## Data on effective electron mass, effective hole mass and band gap for crystals that contain cadmium

For 9 crystals that contain cadmium, the effective electron mass, effective hole mass and band gap were calculated with HSE06 using VASP and are given below. The mean atomic mass is not a calculated result but follows from the chemical formula.

```
crystal,structure,mean atomic mass (u),electron mass (mₑ),hole mass (mₑ),band gap (eV)
AlGa2Cd3Sb3Te3,Cm,104.3,0.06,0.14,0.960
CdHg2Se3,Cmc2_1,125.1,0.04,0.14,0.460
AlGa2Cd3As3Se3,Cm,80.4,0.08,0.18,1.361
ZnCd3TeSe2S,Amm2,90.0,0.12,0.28,0.913
CdSe,wurtzite,95.7,0.11,0.28,1.566
MgCd3Se4,P-43m,84.7,0.14,0.34,1.998
Mg3CdSe4,P-43m,62.7,0.19,0.47,2.987
RbCdF3,cubic perovskite,51.0,0.44,0.97,5.177
Cd4SiGeO8,P2/m,48.5,0.23,2.11,2.432
```

In most cases, the effective hole mass is larger where the effective electron mass is larger. The trend does not hold for RbCdF3 and Cd4SiGeO8. Although the effective electron mass of RbCdF3 is larger (0.44 mₑ versus 0.23 mₑ), its effective hole mass, 0.97 mₑ, is smaller than that of Cd4SiGeO8, 2.11 mₑ. A mean effective hole mass of 0.28 mₑ is found for the 6 crystals that contain selenium, against 1.07 mₑ for all others.